Table of band gap, maximum zone-centre phonon frequency without LO shift, minimum optical phonon frequency and volume per atom for crystals that contain sulfur

The table lists the band gap, maximum zone-centre phonon frequency without LO shift, minimum optical phonon frequency and volume per atom of 12 crystals that contain sulfur. All values were calculated with PBE in VASP.

| crystal | structure | band gap (eV) | max. phonon at Γ, no LO shift (cm⁻¹) | min. optical phonon at Γ (cm⁻¹) | volume per atom (Å³) |
|---|---|---|---|---|---|
| ZrIn2S2N2 | P-6m2 | 0.00 | 582 | -220 | 18.2 |
| In2S | Pn-3m | 0.00 | 106 | -197 | 47.4 |
| Pb4Se3S | Pm-3m | 0.32 | 88 | -52 | 29.4 |
| Hg3Te2S | I-4m2 | 0.00 | 195 | 13 | 33.4 |
| Sr3Se2S | P-6m2 | 2.21 | 256 | 35 | 30.3 |
| TlBiS2 | R-3m | 0.50 | 232 | 37 | 27.8 |
| Cd3SeS2 | P-3m1 | 0.00 | 246 | 38 | 21.7 |
| MgZn2TeS2 | Imm2 | 1.06 | 332 | 58 | 24.2 |
| Mg2SeS | Pmn2_1 | 2.64 | 333 | 67 | 24.9 |
| LiNbS3 | R3c | 0.84 | 437 | 75 | 19.6 |
| Y2SO2 | P-3m1 | 3.00 | 451 | 135 | 16.6 |
| Al2S3 | R-3c | 2.44 | 394 | 163 | 17.5 |

The band gap and the minimum optical phonon frequency tend to rise together. A crystal with a larger band gap usually has a higher minimum optical phonon frequency too. Compare Pb4Se3S with Cd3SeS2. The band gap is larger for Pb4Se3S (0.32 eV) than for Cd3SeS2 (0.00 eV). But the minimum optical phonon frequency of Pb4Se3S (-52 cm⁻¹) is lower than that of Cd3SeS2 (38 cm⁻¹). Sr3Se2S and LiNbS3 are also an exception. Sr3Se2S has the larger band gap (2.21 eV against 0.84 eV), but its minimum optical phonon frequency is lower (35 cm⁻¹ against 75 cm⁻¹). Any negative frequency in the table is really an imaginary one. It means that this form of the structure is not stable.